Point defects in crystals that contain aluminium: change in volume per atom, distance to the site's neighbours and maximum gap near the Fermi level

The table lists the change in volume per atom, distance to the site's neighbours and maximum gap near the Fermi level of 11 point defects in crystals that contain aluminium. All values were calculated with PBE in VASP 6.6.1.

| crystal | crystal structure | defect | change in volume (%) | mean distance to neighbours (Å) | max. gap near the Fermi level (eV) |
|---|---|---|---|---|---|
| AlN | P6_3/mmc | S-doped, cell of 32 atoms | 5.355 | 2.294 | 1.90 |
| InAlN2 | Cm | S-doped, cell of 36 atoms | 3.759 | 2.408 | 1.00 |
| AlIn3O6 | R3 | Zr-doped, cell of 40 atoms | 3.741 | 2.113 | 1.50 |
| AlInP2 | P-4m2 | 25% Ge | 3.542 | 2.585 | 0.30 |
| AlGa2N3 | P3m1 | Hg-doped, cell of 24 atoms | 3.462 | 2.222 | 1.05 |
| AlGa2AsP2 | P3m1 | Si-doped, cell of 24 atoms | 0.970 | 2.420 | 0.86 |
| Al2O3 | R-3c | Ga-doped, cell of 40 atoms | 0.945 | 2.002 | 5.42 |
| Sc2Al2InN5 | R3m | 20% O | 0.401 | 2.249 | 1.50 |
| AlGaAg2O4 | P-3m1 | Si-doped, cell of 32 atoms | 0.388 | 1.860 | 0.68 |
| Al2AsP | P3m1 | Se-doped, +1.2% biaxial strain in the (0001) plane, cell of 36 atoms | -0.187 | 2.573 | 1.58 |
| GaAlP2 | Pmc2_1 | Zn-doped, cell of 32 atoms | -0.198 | 2.376 | 1.42 |

Of all crystals listed, S-doped AlN has the largest change in volume per atom (5.355 %). Zn-doped GaAlP2 has the smallest change in volume per atom (-0.198 %). Within this set, the distance to the site's neighbours does not follow the change in volume per atom in any evident way. The mean change in volume per atom is 3.244 % for the 4 crystals that contain nitrogen. It is 1.314 % for all other crystals listed.